This page collects the calculated mean nearest-neighbour distance, elastic constant C11 and density of 9 crystals with the fluorite structure, obtained with SevenNet-0 in SevenNet.

```
crystal  mean nearest-neighbour distance (Å)  C11 (GPa)  density (g/cm³)
CaCl2                                  2.924       87.7            2.393
TiO2                                   2.088      566.4            4.728
RuSi2                                  2.463      113.0            5.672
ZrO2                                   2.230      445.3            5.995
GeSn2                                  3.019       41.4            6.076
SnO2                                   2.228      435.6            7.346
CoGe2                                  2.457      126.8            7.424
IrSi2                                  2.479      181.2            8.790
HfO2                                   2.197      481.9           10.697
```

At 566.4 GPa, the elastic constant C11 of TiO2 is the highest in the table. At 41.4 GPa, that of GeSn2 is the lowest. In most cases, a crystal with a larger mean nearest-neighbour distance has a lower elastic constant C11. ZrO2 and SnO2 are an exception. With 2.230 Å against 2.228 Å, ZrO2 has the larger mean nearest-neighbour distance, yet its elastic constant C11 of 445.3 GPa is higher than the 435.6 GPa of SnO2.